Table of degree of spin polarisation near the Fermi level and maximum atomic spin moment for crystals of three elements

Listed below are the calculated degree of spin polarisation near the Fermi level and maximum atomic spin moment of 9 crystals of three elements. The calculations were done with rSCAN in GPAW 26.7.0. The crystal structures used here had been relaxed beforehand with PBEsol. No calculation is needed for the mean atomic mass, which follows from the formula.

| crystal | structure | mean atomic mass (u) | degree of spin polarisation (%) | max. spin moment of an atom (μB) |
|---|---|---|---|---|
| FeCoB2 | Pmn2_1 | 34.1 | 58 | 1.716 |
| FeCoCu | P3m1 | 59.4 | 73 | 2.712 |
| MnGaCo2 | Heusler | 60.6 | 22 | 2.875 |
| KTiSe2 | R3m | 61.2 | 98 | 0.758 |
| KVSe2 | R3m | 62.0 | 100 | 1.961 |
| Fe4Si3Pb | R3 | 64.4 | 49 | 1.917 |
| Fe2TeSe | P-6m2 | 79.6 | 43 | 2.349 |
| MnIrSb | half-Heusler | 123.0 | 25 | 3.585 |
| SrFe2Bi2 | I4/mmm | 123.5 | 25 | 2.797 |

In most cases, a higher degree of spin polarisation near the Fermi level goes together with a smaller maximum atomic spin moment. FeCoCu is an exception to this trend: its degree of spin polarisation near the Fermi level is higher than that of Fe4Si3Pb (73 % against 49 %), yet its maximum atomic spin moment is larger (2.712 μB against 1.917 μB).

The degree of spin polarisation near the Fermi level ranges from 22 % for MnGaCo2 to 100 % for KVSe2. The mean degree of spin polarisation near the Fermi level is 80 % for the 3 crystals that contain selenium and 42 % for all other entries.